# A computational survey of density of states near the Fermi level and distance to the site's neighbours in point defects in crystals that contain nitrogen

Calculated values of the density of states near the Fermi level and distance to the site's neighbours are presented for 8 point defects in crystals that contain nitrogen. The calculations were carried out with Quantum ESPRESSO at the PBE level.

```
crystal     crystal structure                                                             defect  DOS within 0.4 eV of the Fermi level (states/eV per atom)  mean distance to neighbours (Å)
TiMoN                   I-4m2                     25% C, +0.8% biaxial strain in the (001) plane                                                      0.696                           2.1085
ZrTiN2                 P4/mmm                                          B-doped, cell of 32 atoms                                                      0.417                           2.2338
Zr3NbN4                I4/mmm                                                            12.5% O                                                      0.405                           2.3230
ZrNbCN                 P4/mmm                                                            12.5% V                                                      0.398                           2.1941
HfN                 NiAs type  F-doped, −3% biaxial strain in the (0001) plane, cell of 36 atoms                                                      0.312                           2.3476
Al3PN2                   P3m1                                          O-doped, cell of 24 atoms                                                      0.147                           2.0596
Al3In3P2N4               P3m1                                                           16.7% Ge                                                      0.124                           2.1238
AlGa5P2N4                P3m1                                                            8.33% O                                                      0.087                           2.1271
```

The data provide no clear evidence of a correlation between the density of states near the Fermi level and the distance to the site's neighbours. Among the 3 crystals that contain phosphorus, the mean distance to the site's neighbours is 2.1035 Å. The remaining crystals have a mean of 2.2414 Å. Across the table, the distance to the site's neighbours spans from 2.0596 Å in O-doped Al3PN2 up to 2.3476 Å in F-doped HfN.